For 15 crystals that contain selenium, the table gives volume per atom and density. Everything in it was computed with WC in SIESTA. Mean atomic mass is just worked out from the formula, so it isn't a computed result like the other columns.

```
crystal	volume per atom (Å³)	mean atomic mass (u)	density (g/cm³)
Sc2SeS2 (I-4m2)	23.7	47	3.266
MgSe (zinc blende)	26.7	52	3.208
ZnGeSeC (I2_12_12_1)	16.9	57	5.635
AlCuSe2 (I-42d)	22.0	62	4.694
CoSe (NiAs type)	14.5	69	7.883
Ga2Se3 (R-3c)	21.9	75	5.695
NbVSe5 (Cm)	27.8	77	4.605
Mg2Mn2Te3Se (P3m1)	23.9	78	5.396
Cd2SeS (Cm)	26.6	84	5.235
Cd2SeS (R-3m)	21.1	84	6.599
Y4Se3 (R-3m)	25.1	85	5.603
Sn2SeS (P3m1)	26.7	87	5.409
Zr3HfSe8 (P1)	22.5	90	6.673
ZrHf3Se8 (P1)	22.2	105	7.831
Ta3NbGe2Se2 (C2)	17.5	117	11.119
```

The density and the volume per atom tend to move in opposite directions here. Where the density is higher, the volume per atom is usually smaller. A case that breaks the pattern is Sn2SeS. Its density is higher than that of Sc2SeS2 (5.409 g/cm³ vs. 3.266 g/cm³), and still its volume per atom is larger, 26.7 Å³ against 23.7 Å³ for Sc2SeS2. The explanation for Sn2SeS being denser than Sc2SeS2, despite its larger volume per atom, is simply atomic mass. Its atoms average 87 u, compared with 47 u for Sc2SeS2, and density is mean atomic mass over volume per atom. Likewise for Y4Se3 and AlCuSe2, the density is higher for Y4Se3 (5.603 g/cm³, compared with 4.694 g/cm³ for AlCuSe2), and still the volume per atom of Y4Se3 is larger (25.1 Å³, compared with 22.0 Å³). For Y4Se3 the volume per atom is larger than for AlCuSe2, but the mean atomic mass is higher as well (85 u against 62 u). Density is the ratio of the two, and here the mass wins, so Y4Se3 ends up denser. A similar density doesn't mean a similar volume per atom here. CoSe and ZrHf3Se8 have 7.883 g/cm³ and 7.831 g/cm³, but 14.5 Å³ and 22.2 Å³. NbVSe5 has the largest volume per atom in the table (27.8 Å³), and CoSe has the smallest volume per atom (14.5 Å³).